### Sheets that contain tantalum, calculated density of states near the Fermi level and work function

Given below: density of states near the Fermi level and work function of 9 sheets that contain tantalum. All values were calculated with PBEsol, using GPAW. All structures were first relaxed with PBE+D3(BJ).

| crystal | form | DOS within 0.2 eV of the Fermi level (states/eV per atom) | work function (eV) |
|---|---|---|---|
| TaS2 | 2 layers | 0.49 | 5.19 |
| ZrTaS4 | single layer | 0.37 | 5.32 |
| TaWSe4 | 2 layers | 0.55 | 5.40 |
| TaSe2 | 2 layers | 0.79 | 5.48 |
| TaMoSe4 | 2 layers | 0.59 | 5.50 |
| TaSnS4 | 2 layers | 0.40 | 5.61 |
| Ta2PdS6 | single layer | 0.16 | 5.62 |
| TaNbSe2S2 | single layer | 0.71 | 5.77 |
| Ta2WS6 | single layer | 0.53 | 5.97 |

Ta2WS6 has the largest work function in the table, 5.97 eV, and TaS2 the smallest, 5.19 eV. There is no clear relation between the work function and the density of states near the Fermi level of these crystals.